Table of band gap, density and volume per atom for a set of crystals that contain sulfur

Listed below are the band gap, density and volume per atom of 7 crystals that contain sulfur. All values are calculated, with vdW-DF-cx as the method and VASP as the program.

```
crystal   structure  band gap (eV)  density (g/cm³)  volume per atom (Å³)
NbWSe2S2      P-6m2           0.00            7.092                19.465
Zn2TeS          R3m           0.27            5.074                23.759
Cd5TeS4         R3m           0.00            5.067                26.805
CdS             R3m           1.06            4.780                25.092
Zn5TeS4         R3m           0.15            4.585                21.104
Na4SeS5          Cm           1.02            2.578                21.333
Na2S3        Cmc2_1           1.18            2.256                20.930
```

The data do not show any evident connection between the density and the volume per atom. The density is obtained as the mean atomic mass divided by the volume per atom. With the mass in u and the volume in Å³, the quotient is multiplied by 1.6605 to give g/cm³.